Mean nearest-neighbour distance and formation energy of crystals of space group Im-3m that contain palladium

Below are 6 crystals of space group Im-3m that contain palladium. The columns give their mean nearest-neighbour distance and formation energy. These values come from PBEsol calculations in Quantum ESPRESSO 7.5. Mean atomic mass is taken from the formula. It is not part of the computed results.

```
crystal    mean nearest-neighbour distance (Å)  formation energy (eV/atom)  mean atomic mass (u)
Mg7Pd3                                   2.704                      −0.399                 48.94
Al7Pd3                                   2.551                      −0.564                 50.81
Ti4Pd7Ge6                                2.586                      −0.580                 80.72
Ga7Pd3                                   2.566                      −0.458                 80.73
Cd7Pd3                                   2.729                      −0.162                110.61
Pd3Sn7                                   2.807                      −0.330                115.02
```

- Of all crystals here, Pd3Sn7 has the largest mean nearest-neighbour distance. Its value is 2.807 Å. The smallest mean nearest-neighbour distance is that of Al7Pd3, at 2.551 Å.
- Crystals with a larger mean nearest-neighbour distance mostly have a higher formation energy as well. This is a tendency, not a strict rule.
- An exception: Ti4Pd7Ge6 has a mean nearest-neighbour distance of 2.586 Å, above the 2.551 Å of Al7Pd3. Its formation energy, −0.580 eV/atom, is lower than the −0.564 eV/atom of Al7Pd3.